### Crystals of space group C2/m: volume per atom and Debye temperature

Calculated with PBEsol in VASP, the volume per atom and Debye temperature of 7 crystals of space group C2/m are collected in the table below. These results do not establish that all of the crystals can be made, and some exist only on paper.

```
crystal     volume per atom (Å³)  elastic Debye temperature (K)
Mg2ZnCdSe4                20.378                          309.1
ScAl3Ga2N6                 9.180                          885.0
Na2LiRh3O6                10.310                          496.7
Zn2GeSnO6                 11.470                          498.5
Sc5GaN6                   10.936                          814.2
W6C5                      10.810                          541.7
Ba4Sr2H3N3                20.834                          250.1
```

In most cases, the crystals whose Debye temperature is higher have a smaller volume per atom. Against the tendency, Sc5GaN6 has a higher Debye temperature than Na2LiRh3O6 (814.2 K against 496.7 K) and still a volume per atom that is larger, 10.936 Å³ against 10.310 Å³. The largest volume per atom in the table belongs to Ba4Sr2H3N3 (20.834 Å³), the smallest to ScAl3Ga2N6 (9.180 Å³).